Calculated with PBE in SIESTA: degree of spin polarisation near the Fermi level, maximum atomic spin moment and density of states near the Fermi level for 17 crystals that contain nickel. Geometries come from an earlier relaxation with PBEsol.

```
crystal       structure  degree of spin polarisation (%)  max. spin moment of an atom (μB)  DOS within 0.2 eV of the Fermi level (states/eV per atom)
Al3CoNiRh          P4mm                               16                             0.462                                                        0.4
Ti4FeNiIr2         R-3m                               18                             1.321                                                        0.8
Mn2FeNi5           Pmmm                               21                             2.841                                                        1.0
MnGaNi2         Heusler                               33                             3.426                                                        0.7
MnCoNi5Au          Pmmm                               37                             3.025                                                        1.1
MnNi6Pt          P4/mmm                               41                             3.256                                                        1.4
FeCo3Ni3Ge         P4mm                               42                             2.633                                                        0.9
Fe2Ni2Pd3Pt        Amm2                               60                             3.231                                                        0.7
AlCoNi             I4mm                               61                             0.748                                                        1.4
FeCo4Ni3          P-4m2                               64                             2.675                                                        0.8
Fe3CoNiPd          Amm2                               65                             2.767                                                        0.8
Ni3Pt        Cu3Au type                               68                             0.703                                                        1.6
Fe3CoNiPd          P4mm                               68                             2.817                                                        0.9
Fe5Co2Ni2Pt      P4/mmm                               72                             2.880                                                        1.1
Co2NiCu          I4/mmm                               73                             1.676                                                        1.1
Ni2Pd              Immm                               82                             0.744                                                        1.6
Na5NiSO2         P4/mmm                              100                             0.757                                                        0.6
```

Sorting by degree of spin polarisation near the Fermi level gives no clear trend in maximum atomic spin moment. The largest maximum atomic spin moment belongs to MnGaNi2 (3.426 μB), the smallest maximum atomic spin moment to Al3CoNiRh (0.462 μB).